## Effective electron mass and effective hole mass across a set of crystals that contain phosphorus

For 11 crystals that contain phosphorus, the table gives effective electron mass and effective hole mass as calculated with LDA in GPAW 26.7.0. The crystal structures were relaxed beforehand with another method, PBEsol. Only the formula is needed for the mean atomic mass, so this column is not a calculated result.

| crystal | electron mass (mₑ) | hole mass (mₑ) | mean atomic mass (u) |
|---|---|---|---|
| Ga2AsP (Cmm2) | 0.063 | 0.1 | 61.34 |
| GaInP2 (P-4m2) | 0.071 | 0.2 | 61.62 |
| GaInP2 (R3m) | 0.072 | 0.1 | 61.62 |
| Al3GaAs2P2 (Pm) | 0.175 | 0.2 | 45.31 |
| Al4SbAs2P (Pmm2) | 0.255 | 0.4 | 51.31 |
| K4HgP2 (R-3m) | 0.279 | 2.1 | 59.85 |
| Al2AsP (F-43m) | 0.313 | 0.3 | 39.96 |
| B4AsP3 (I-42m) | 0.335 | 0.3 | 26.39 |
| P2Se5 (Fdd2) | 0.511 | 0.9 | 65.26 |
| VIn2PO8 (Amm2) | 0.526 | 1.6 | 36.63 |
| Li5PS4Cl2 (Amm2) | 1.230 | 1.3 | 22.07 |

As a rule, a larger effective electron mass goes with a larger effective hole mass in this table. Compare P2Se5 with K4HgP2: P2Se5 has the larger effective electron mass, 0.511 mₑ against 0.279 mₑ, and still its effective hole mass (0.9 mₑ) is smaller than that of K4HgP2 (2.1 mₑ). On average, the effective electron mass is 0.095 mₑ for the 4 crystals that contain gallium and 0.493 mₑ for the others. Of the crystals in the table, Li5PS4Cl2 has the largest effective electron mass, 1.230 mₑ, and Ga2AsP the smallest effective electron mass, 0.063 mₑ.